Worked example: transverse speed of sound and volume per atom of crystals of four elements

The transverse speed of sound and volume per atom of 6 crystals of four elements were calculated with EAM in LAMMPS 22 Jul 2025, and the results are collected in the following table.

| crystal | transverse speed of sound (km/s) | volume per atom (Å³) |
|---|---|---|
| FeCoNi4Pt6 (I4/mmm) | 1.86 | 12.7 |
| FeCoNiPt (Pmm2) | 1.98 | 11.8 |
| CoNiPd2Pt2 (P4mm) | 2.06 | 13.5 |
| CoNiCuPd (Pmm2) | 2.21 | 12.4 |
| FeCo3Ni3Pd (P-4m2) | 2.53 | 11.7 |
| FeCo2Ni4Cu (Pmm2) | 2.81 | 11.2 |

As a rule, though not without exceptions, a higher transverse speed of sound goes together with a smaller volume per atom in this table. One exception is CoNiPd2Pt2 compared with FeCoNi4Pt6. Its transverse speed of sound of 2.06 km/s exceeds the 1.86 km/s of FeCoNi4Pt6, while its volume per atom of 13.5 Å³ is larger than the 12.7 Å³ of FeCoNi4Pt6.